For this exercise I calculated the density of states near the Fermi level, Fermi velocity and mean nearest-neighbour distance of 8 crystals of space group I4/mmm that contain gold with r2SCAN+rVV10, running VASP, and collected the results in the table below. I did not calculate the mean atomic mass. It comes directly from the chemical formula.

<table>
<tr><th>crystal</th><th>mean atomic mass (u)</th><th>DOS within 0.2 eV of the Fermi level (states/eV per atom)</th><th>mean Fermi velocity (×10⁵ m/s)</th><th>mean nearest-neighbour distance (Å)</th></tr>
<tr><td>ZrAu2</td><td>161.72</td><td>0.538</td><td>2.599</td><td>2.9026</td></tr>
<tr><td>TaAu2</td><td>191.63</td><td>0.607</td><td>4.215</td><td>2.8181</td></tr>
<tr><td>HfAu2</td><td>190.81</td><td>0.478</td><td>3.258</td><td>2.8854</td></tr>
<tr><td>AuPt2</td><td>195.71</td><td>1.196</td><td>3.738</td><td>2.7815</td></tr>
<tr><td>Au</td><td>196.97</td><td>0.267</td><td>14.614</td><td>2.8559</td></tr>
<tr><td>Hf2Au</td><td>184.65</td><td>0.305</td><td>5.553</td><td>2.9507</td></tr>
<tr><td>YAu2</td><td>160.95</td><td>0.342</td><td>6.909</td><td>2.9888</td></tr>
<tr><td>NbAu2</td><td>162.28</td><td>0.632</td><td>3.907</td><td>2.8284</td></tr>
</table>

- The mean nearest-neighbour distance ranges from 2.7815 Å for AuPt2 up to 2.9888 Å for YAu2.
- On the whole, mean nearest-neighbour distance falls as density of states near the Fermi level rises in this table, though not in every case.
- Compare ZrAu2 with Au: with density of states near the Fermi level values of 0.538 states/eV per atom and 0.267 states/eV per atom, the density of states near the Fermi level of ZrAu2 is higher. Its mean nearest-neighbour distance, however, is larger, at 2.9026 Å against 2.8559 Å.